Below you'll find density and minimum direct gap of 13 crystals of space group I-42m, as calculated with LDA in CP2K.

```
crystal     density (g/cm³)  minimum direct gap (eV)
Si7C                  2.602                    0.335
Na3VO4                2.720                    4.121
Mg2AlAgSe4            4.198                    1.583
Cs3VO4                4.469                    3.348
Al3GaSb4              4.687                    1.036
Cs2GaInSe4            5.286                    1.774
ScTi2AgO6             5.532                    1.680
ZrZnCu2Se4            5.646                    0.762
MgCd2HgSe4            5.827                    0.474
CdAg2SiTe4            5.973                    0.234
YTi2AgO6              6.013                    1.297
Zr3GeO8               6.209                    4.232
ZrAl2PbO6             7.462                    2.824
```

ZrAl2PbO6 has the highest density here (7.462 g/cm³), and Si7C the lowest (2.602 g/cm³). There's no obvious connection between minimum direct gap and density in these numbers. Mean density: 6.439 g/cm³ for the 3 crystals that contain zirconium, 4.731 g/cm³ for all the others.